The band gaps below were calculated for 15 crystals that contain indium with r2SCAN+D3(BJ), using VASP. The geometries come from an earlier relaxation with PBE. The column of mean atomic mass follows directly from each formula.

```json
[
  {"crystal": "AlGa3InP5", "structure": "Imm2", "band gap (eV)": 1.82, "mean atomic mass (u)": 50.6},
  {"crystal": "InAs", "structure": "Immm", "band gap (eV)": 0.00, "mean atomic mass (u)": 94.9},
  {"crystal": "In2CdSnO6", "structure": "P-6m2", "band gap (eV)": 0.00, "mean atomic mass (u)": 55.7},
  {"crystal": "In3Sb2P", "structure": "I4/mmm", "band gap (eV)": 0.00, "mean atomic mass (u)": 103.2},
  {"crystal": "Ga3InSb2P2", "structure": "Pm", "band gap (eV)": 0.00, "mean atomic mass (u)": 78.7},
  {"crystal": "In7Au4Sn", "structure": "P-43m", "band gap (eV)": 0.00, "mean atomic mass (u)": 142.5},
  {"crystal": "In2AsP", "structure": "Pmn2_1", "band gap (eV)": 0.33, "mean atomic mass (u)": 83.9},
  {"crystal": "GaIn3P4", "structure": "P-4m2", "band gap (eV)": 1.00, "mean atomic mass (u)": 67.3},
  {"crystal": "AlGa3InAs5", "structure": "Imm2", "band gap (eV)": 0.65, "mean atomic mass (u)": 72.6},
  {"crystal": "LiLu2ZnIn2", "structure": "P-6m2", "band gap (eV)": 0.00, "mean atomic mass (u)": 108.6},
  {"crystal": "In4SbAs3", "structure": "Pmm2", "band gap (eV)": 0.00, "mean atomic mass (u)": 100.7},
  {"crystal": "Ga2InAs3", "structure": "Imm2", "band gap (eV)": 0.22, "mean atomic mass (u)": 79.8},
  {"crystal": "AlGa3InSb5", "structure": "Imm2", "band gap (eV)": 0.25, "mean atomic mass (u)": 96.0},
  {"crystal": "In2AsP", "structure": "R3m", "band gap (eV)": 0.27, "mean atomic mass (u)": 83.9},
  {"crystal": "AlGa3InN5", "structure": "Imm2", "band gap (eV)": 1.54, "mean atomic mass (u)": 42.1}
]
```

One element changes down a group, yet the band gap rises at some steps and falls at others (AlGa3InN5 1.54 eV, AlGa3InP5 1.82 eV, AlGa3InAs5 0.65 eV, AlGa3InSb5 0.25 eV). The mean atomic mass is mostly lower where the band gap is larger.

Compare In2AsP (Pmn2_1) with In2CdSnO6. With 0.33 eV, In2AsP (Pmn2_1) has the larger band gap (against 0.00 eV), yet its mean atomic mass of 83.9 u is higher than the 55.7 u of In2CdSnO6. A further exception is AlGa3InSb5 against Ga3InSb2P2: its band gap is larger (0.25 eV against 0.00 eV), but its mean atomic mass is higher (96.0 u against 78.7 u). Mean band gap: 1.06 eV for the 4 crystals that contain aluminium, 0.17 eV for the rest.